The values of Young's modulus, elastic constant C11 and Debye temperature in this table are calculated, not measured. They come from PET-OMat-S runs in UPET for 19 crystals that contain silver.

```json
[
  {"crystal": "GaAgTe2", "structure": "P-4m2", "Young's modulus (GPa)": 42, "C11 (GPa)": 63, "elastic Debye temperature (K)": 176},
  {"crystal": "Ag4TeS5", "structure": "I4/m", "Young's modulus (GPa)": 46, "C11 (GPa)": 68, "elastic Debye temperature (K)": 208},
  {"crystal": "BaAg2Se2", "structure": "I4/mmm", "Young's modulus (GPa)": 47, "C11 (GPa)": 81, "elastic Debye temperature (K)": 184},
  {"crystal": "GaAgSe2", "structure": "P-4m2", "Young's modulus (GPa)": 48, "C11 (GPa)": 77, "elastic Debye temperature (K)": 206},
  {"crystal": "Ag2F", "structure": "CdI2 type", "Young's modulus (GPa)": 53, "C11 (GPa)": 95, "elastic Debye temperature (K)": 203},
  {"crystal": "VAg8", "structure": "I4/mmm", "Young's modulus (GPa)": 63, "C11 (GPa)": 121, "elastic Debye temperature (K)": 199},
  {"crystal": "ScAg", "structure": "CsCl type", "Young's modulus (GPa)": 63, "C11 (GPa)": 90, "elastic Debye temperature (K)": 236},
  {"crystal": "CuAg3", "structure": "Cu3Au type", "Young's modulus (GPa)": 69, "C11 (GPa)": 112, "elastic Debye temperature (K)": 212},
  {"crystal": "CoAg3", "structure": "Cu3Au type", "Young's modulus (GPa)": 70, "C11 (GPa)": 113, "elastic Debye temperature (K)": 215},
  {"crystal": "AgPdSn", "structure": "I4/mmm", "Young's modulus (GPa)": 76, "C11 (GPa)": 120, "elastic Debye temperature (K)": 213},
  {"crystal": "HfAg3", "structure": "P6_3/mmc", "Young's modulus (GPa)": 81, "C11 (GPa)": 138, "elastic Debye temperature (K)": 206},
  {"crystal": "Co5Ag6Au", "structure": "P3m1", "Young's modulus (GPa)": 91, "C11 (GPa)": 184, "elastic Debye temperature (K)": 242},
  {"crystal": "Al2CoAg", "structure": "Heusler", "Young's modulus (GPa)": 108, "C11 (GPa)": 151, "elastic Debye temperature (K)": 342},
  {"crystal": "Cu2AgRh", "structure": "P3m1", "Young's modulus (GPa)": 133, "C11 (GPa)": 231, "elastic Debye temperature (K)": 308},
  {"crystal": "Co2Cu2Ag", "structure": "R-3m", "Young's modulus (GPa)": 135, "C11 (GPa)": 245, "elastic Debye temperature (K)": 335},
  {"crystal": "Al6Co3AgIr2", "structure": "P-3m1", "Young's modulus (GPa)": 150, "C11 (GPa)": 282, "elastic Debye temperature (K)": 357},
  {"crystal": "GdCoAgB2", "structure": "I-4m2", "Young's modulus (GPa)": 170, "C11 (GPa)": 188, "elastic Debye temperature (K)": 385},
  {"crystal": "Co10NiAg", "structure": "P3m1", "Young's modulus (GPa)": 199, "C11 (GPa)": 300, "elastic Debye temperature (K)": 427},
  {"crystal": "AgRu3", "structure": "I4/mmm", "Young's modulus (GPa)": 263, "C11 (GPa)": 331, "elastic Debye temperature (K)": 398}
]
```

In this table, the elastic constant C11 tends to be higher where the Young's modulus is higher. CoAg3 has a higher Young's modulus than VAg8, at 70 GPa against 63 GPa. Yet its elastic constant C11 is lower, at 113 GPa against 121 GPa. The highest Young's modulus here is 263 GPa, for AgRu3. The lowest is 42 GPa, for GaAgTe2.